# Crystals of two elements: minimum direct gap and volume per atom

We ran r2SCAN+D3(BJ)+SOC calculations in the unnamed code for 9 crystals of two elements and report their minimum direct gap and volume per atom in the following table.

\begin{tabular}{lrr}
\hline
crystal & minimum direct gap (eV) & volume per atom (Å³) \\
\hline
SiSn (P6\_3mc) & 0.6 & 26.84 \\
Sn3N4 (I-43d) & 0.6 & 14.65 \\
ZnO (zinc blende) & 1.1 & 11.68 \\
ZnTe (zinc blende) & 1.6 & 28.06 \\
SnO2 (P4\_2/mnm) & 1.9 & 12.00 \\
TiO2 (P4\_2/mnm) & 2.2 & 10.32 \\
GeO2 (P4\_2/mnm) & 2.6 & 9.24 \\
HfO2 (P4\_2/mnm) & 4.5 & 12.48 \\
SiO2 (P4\_2/mnm) & 6.6 & 7.73 \\
\hline
\end{tabular}

The series SiO2 6.6 eV, GeO2 2.6 eV, SnO2 1.9 eV replaces one element by the next heavier member of its group, and the minimum direct gap drops each time. In most cases, the crystal with the larger minimum direct gap has the smaller volume per atom.

Compare ZnTe and Sn3N4: ZnTe has a larger minimum direct gap, 1.6 eV against 0.6 eV, and still its volume per atom of 28.06 Å³ is larger than the 14.65 Å³ of Sn3N4. A further exception is HfO2 compared with ZnO. The minimum direct gap of HfO2 is larger (4.5 eV versus 1.1 eV), while its volume per atom is larger (12.48 Å³ versus 11.68 Å³). The mean minimum direct gap is 3.1 eV among the 6 crystals that contain oxygen and 0.9 eV among all others.